**Table of distance to the site's neighbours and change in volume per atom for point defects in crystals that contain magnesium**

Calculations with r2SCAN in the unnamed plane-wave code gave the distance to the site's neighbours and change in volume per atom of 11 point defects in crystals that contain magnesium. These values are collected in the table.

<table>
<tr><th>crystal</th><th>crystal structure</th><th>defect</th><th>mean distance to neighbours (Å)</th><th>change in volume (%)</th></tr>
<tr><td>MgBi2O6</td><td>P4_2/mnm</td><td>P-doped, cell of 36 atoms</td><td>1.4923</td><td>11.51</td></tr>
<tr><td>Mg2CdO3</td><td>P-3m1</td><td>P-doped, cell of 24 atoms</td><td>2.4274</td><td>6.87</td></tr>
<tr><td>MgSiO3</td><td>C2/c</td><td>25% Sb</td><td>2.0016</td><td>6.79</td></tr>
<tr><td>BaMgF4</td><td>Cmc2_1</td><td>6.25% Cl</td><td>2.3424</td><td>6.57</td></tr>
<tr><td>Mg3BN3</td><td>P4/mmm</td><td>P-doped, cell of 56 atoms</td><td>2.3697</td><td>3.71</td></tr>
<tr><td>Mg2BiAsO6</td><td>Cmcm</td><td>Cl-doped, cell of 40 atoms</td><td>2.6053</td><td>3.48</td></tr>
<tr><td>MgZnSe2</td><td>P3m1</td><td>11.1% Ga</td><td>2.5539</td><td>0.40</td></tr>
<tr><td>Mg4Pd3</td><td>R-3</td><td>Cu-doped, cell of 28 atoms</td><td>2.9510</td><td>-0.11</td></tr>
<tr><td>Mg2CdHgTe4</td><td>P3m1</td><td>Ga-doped, cell of 32 atoms</td><td>2.7537</td><td>-0.13</td></tr>
<tr><td>MgIn7</td><td>Fm-3m</td><td>Al-doped, cell of 32 atoms</td><td>3.2763</td><td>-0.16</td></tr>
<tr><td>CaMgZn4As4</td><td>P2/m</td><td>Lu-doped, cell of 40 atoms</td><td>2.8979</td><td>-0.50</td></tr>
</table>

Crystals with a larger change in volume per atom mostly have a smaller distance to the site's neighbours. P-doped Mg2CdO3 and BaMgF4 with 6.25% Cl break the tendency. With 6.87 %, the change in volume per atom of P-doped Mg2CdO3 is larger than the 6.57 % of BaMgF4 with 6.25% Cl. Its distance to the site's neighbours, 2.4274 Å, is larger than the 2.3424 Å of BaMgF4 with 6.25% Cl.

Of the crystals listed, 4 contain oxygen. Their change in volume per atom averages 7.16 %, against 1.40 % for the others. For P-doped MgBi2O6, the change in volume per atom is 11.51 %. No other crystal here reaches that. At the other end stands Lu-doped CaMgZn4As4, with -0.50 %.